Listed are 8 films with (110) faces together with their mean nearest-neighbour distance, work function and surface energy. The values were calculated in the unnamed plane-wave code with PBEsol.

```json
[
  {"crystal": "HfN(110)", "crystal structure": "rock salt", "film": "12.7 Å", "mean nearest-neighbour distance (Å)": 2.1918, "work function (eV)": 3.68, "surface energy (J/m²)": 2.973},
  {"crystal": "NbNiSi(110)", "crystal structure": "half-Heusler", "film": "6.0 Å", "mean nearest-neighbour distance (Å)": 2.3703, "work function (eV)": 4.59, "surface energy (J/m²)": 2.121},
  {"crystal": "AlCo(110)", "crystal structure": "CsCl type", "film": "6.0 Å", "mean nearest-neighbour distance (Å)": 2.4138, "work function (eV)": 4.91, "surface energy (J/m²)": 2.469},
  {"crystal": "CoNiRu2(110)", "crystal structure": "Pmmm", "film": "6.3 Å", "mean nearest-neighbour distance (Å)": 2.5013, "work function (eV)": 5.15, "surface energy (J/m²)": 2.447},
  {"crystal": "ScNiSb(110)", "crystal structure": "half-Heusler", "film": "10.7 Å", "mean nearest-neighbour distance (Å)": 2.5358, "work function (eV)": 3.93, "surface energy (J/m²)": 1.601},
  {"crystal": "TiVGe4(110)", "crystal structure": "F222", "film": "4.2 Å", "mean nearest-neighbour distance (Å)": 2.5564, "work function (eV)": 4.54, "surface energy (J/m²)": 1.222},
  {"crystal": "Ti2CuAg(110)", "crystal structure": "P4mm", "film": "8.9 Å", "mean nearest-neighbour distance (Å)": 2.5943, "work function (eV)": 4.39, "surface energy (J/m²)": 1.915},
  {"crystal": "Ta8Au(110)", "crystal structure": "I4/mmm", "film": "13.6 Å", "mean nearest-neighbour distance (Å)": 2.7973, "work function (eV)": 4.88, "surface energy (J/m²)": 3.016}
]
```

Comparing the surface energy with the mean nearest-neighbour distance across the table reveals no evident trend. The mean nearest-neighbour distance ranges from 2.1918 Å for HfN(110) to 2.7973 Å for Ta8Au(110). With almost equal surface energy, namely 2.973 J/m² for HfN(110) and 3.016 J/m² for Ta8Au(110), the two crystals nevertheless show a clear difference in mean nearest-neighbour distance: 2.1918 Å and 2.7973 Å.